**Computed Young's modulus, Poisson's ratio and longitudinal speed of sound of crystals that contain germanium**

The table below collects the Young's modulus, Poisson's ratio and longitudinal speed of sound of 16 crystals that contain germanium, all of which were calculated at the SevenNet-l3i5 level with SevenNet.

```json
[
  {"crystal": "GeSn (Pmma)", "Young's modulus (GPa)": 39.31, "Poisson's ratio": 0.3759, "longitudinal speed of sound (km/s)": 3.636},
  {"crystal": "NbSi2Ge4Pb (Pm)", "Young's modulus (GPa)": 50.73, "Poisson's ratio": 0.3564, "longitudinal speed of sound (km/s)": 3.683},
  {"crystal": "Sc2Ge3Te3Se3 (C2/m)", "Young's modulus (GPa)": 63.48, "Poisson's ratio": 0.2587, "longitudinal speed of sound (km/s)": 3.764},
  {"crystal": "Si6GeSn5 (P31m)", "Young's modulus (GPa)": 67.05, "Poisson's ratio": 0.2724, "longitudinal speed of sound (km/s)": 4.459},
  {"crystal": "Si6Ge5Sn (P31m)", "Young's modulus (GPa)": 84.02, "Poisson's ratio": 0.2778, "longitudinal speed of sound (km/s)": 5.208},
  {"crystal": "Ir8Si7Ge (R3)", "Young's modulus (GPa)": 100.56, "Poisson's ratio": 0.4305, "longitudinal speed of sound (km/s)": 4.581},
  {"crystal": "HfCo2SiGe (Cmcm)", "Young's modulus (GPa)": 128.57, "Poisson's ratio": 0.3801, "longitudinal speed of sound (km/s)": 5.044},
  {"crystal": "VAlGe (Fdd2)", "Young's modulus (GPa)": 145.57, "Poisson's ratio": 0.3317, "longitudinal speed of sound (km/s)": 6.158},
  {"crystal": "Hf2Co4Si3Ge (Amm2)", "Young's modulus (GPa)": 148.59, "Poisson's ratio": 0.3650, "longitudinal speed of sound (km/s)": 5.301},
  {"crystal": "Co3IrSi3Ge (R3)", "Young's modulus (GPa)": 158.73, "Poisson's ratio": 0.3362, "longitudinal speed of sound (km/s)": 5.144},
  {"crystal": "TiCo6SiGe5 (P6mm)", "Young's modulus (GPa)": 184.62, "Poisson's ratio": 0.3253, "longitudinal speed of sound (km/s)": 5.831},
  {"crystal": "TiWGe (I4mm)", "Young's modulus (GPa)": 189.31, "Poisson's ratio": 0.3423, "longitudinal speed of sound (km/s)": 5.226},
  {"crystal": "VSiGe (Fdd2)", "Young's modulus (GPa)": 200.54, "Poisson's ratio": 0.3026, "longitudinal speed of sound (km/s)": 6.683},
  {"crystal": "NbW3Si6Ge2 (C2/m)", "Young's modulus (GPa)": 238.64, "Poisson's ratio": 0.3057, "longitudinal speed of sound (km/s)": 5.962},
  {"crystal": "Ti2SiGeO8 (Immm)", "Young's modulus (GPa)": 303.16, "Poisson's ratio": 0.2712, "longitudinal speed of sound (km/s)": 9.098},
  {"crystal": "Si4GeC5 (R3m)", "Young's modulus (GPa)": 308.54, "Poisson's ratio": 0.2473, "longitudinal speed of sound (km/s)": 9.911}
]
```

On the whole, the longitudinal speed of sound and the Young's modulus rise together: where the longitudinal speed of sound is higher, the Young's modulus is usually higher too. One pair that goes against it is VAlGe and TiWGe. Although VAlGe has the higher longitudinal speed of sound, 6.158 km/s compared with 5.226 km/s, its Young's modulus of 145.57 GPa is lower than the 189.31 GPa of TiWGe. Of the crystals in the table, Si4GeC5 has the highest longitudinal speed of sound, at 9.911 km/s, while GeSn has the lowest, at 3.636 km/s.

Whether all of these crystals can be made is not something calculations of this kind can settle, and some of them exist only on paper.